# Results for crystals of 5 elements: Young's modulus, bulk modulus and Debye temperature

Here we look at 10 crystals of 5 elements. For each one the table gives Young's modulus, bulk modulus and Debye temperature, calculated with PET-OMAD-S using UPET.

| crystal | Young's modulus (GPa) | bulk modulus (GPa) | elastic Debye temperature (K) |
|---|---|---|---|
| Y2Sc4AlGaN8 (Cmmm) | 308.45 | 189.5 | 724 |
| Ti4PdPt3SiSn3 (R3m) | 152.18 | 142.8 | 311 |
| CuAgHgSnS4 (I-4) | 44.13 | 64.7 | 199 |
| MgZn2CdSeS3 (Cm) | 60.81 | 63.0 | 278 |
| Al5In3Sb2As2P4 (Cm) | 78.41 | 62.7 | 307 |
| Cu2HgPbSeS3 (Cc) | 44.04 | 60.8 | 186 |
| Al2In2SbAs2P (C2) | 73.66 | 59.0 | 277 |
| Zn2Cd2TeSeS2 (P-42_1m) | 55.83 | 57.3 | 229 |
| Al2GaIn2SbAs4 (Cm) | 73.59 | 56.7 | 270 |
| AlAgSiTe2Se2 (C2) | 48.49 | 33.2 | 215 |

Y2Sc4AlGaN8 has the highest Young's modulus in the table, 308.45 GPa. At the other end, Cu2HgPbSeS3 has the lowest Young's modulus, 44.04 GPa. Compare the columns for Young's modulus and Debye temperature. Where the Young's modulus is higher, the Debye temperature is mostly higher too. The tendency does not hold everywhere. Take Al2In2SbAs2P and MgZn2CdSeS3. The Young's modulus of Al2In2SbAs2P is 73.66 GPa and that of MgZn2CdSeS3 is 60.81 GPa, so Al2In2SbAs2P has the higher Young's modulus. Even so, the Debye temperature of Al2In2SbAs2P is lower than that of MgZn2CdSeS3, 277 K compared with 278 K. For the Young's modulus, a mean of 51.20 GPa holds for the 4 crystals that contain sulfur, and a mean of 122.46 GPa for the others.

Not every crystal in this list is known to be makeable. Calculations like these do not settle that question, and some of the crystals exist only on paper.